Computed lattice parameter a and density of crystals with the rutile structure

Calculations with PBEsol in Quantum ESPRESSO gave the lattice parameter a and density shown here. The table contains 16 crystals with the rutile structure.

```
crystal,a (Å),density (g/cm³)
TiH2,3.855,3.562
TiO2,4.593,4.276
PbF2,5.594,6.689
CaCl2,6.342,2.217
RuO2,4.469,7.155
Hf2N,5.295,13.624
MgCl2,5.914,2.440
SnO2,4.775,6.814
ZnH2,4.316,4.457
SnF2,5.462,4.582
SiS2,5.551,2.982
CoGe2,5.643,6.948
VS2,5.659,3.818
MgC2,3.921,2.126
Ti2N,4.904,5.047
Zr2N,5.367,6.918
```

Knowing the lattice parameter a of a crystal here gives no clear hint about its density. Consider the series Ti2N 4.904 Å, Zr2N 5.367 Å, Hf2N 5.295 Å. One element moves down its group, but the lattice parameter a shows no steady trend.